Table of density of states near the Fermi level and Fermi velocity for crystals with the rock-salt structure that contain carbon

Listed below are 6 crystals with the rock-salt structure that contain carbon. Their density of states near the Fermi level and Fermi velocity were calculated in Elk 10.4.9 with LDA. Prior structure relaxation: PBEsol. Mean atomic mass follows from the formula, not from the calculations.

\begin{tabular}{lrrr}
\hline
crystal & mean atomic mass (u) & DOS within 0.2 eV of the Fermi level (states/eV per atom) & mean Fermi velocity (×10⁵ m/s) \\
\hline
TiC & 30 & 0.15 & 5.573 \\
VC & 31 & 0.55 & 4.786 \\
ZrC & 52 & 0.15 & 5.606 \\
NbC & 52 & 0.36 & 8.161 \\
SnC & 65 & 0.43 & 6.719 \\
TaC & 96 & 0.32 & 9.491 \\
\hline
\end{tabular}

The highest Fermi velocity belongs to TaC at 9.491 ×10⁵ m/s, the lowest Fermi velocity to VC at 4.786 ×10⁵ m/s. Where Fermi velocity is higher, mean atomic mass is mostly higher as well.

TiC and VC go against this. TiC has the higher Fermi velocity (5.573 ×10⁵ m/s against 4.786 ×10⁵ m/s) but a lower mean atomic mass (30 u against 31 u). VC 4.786 ×10⁵ m/s, NbC 8.161 ×10⁵ m/s, TaC 9.491 ×10⁵ m/s: only one element changes, down a group, and Fermi velocity increases each time.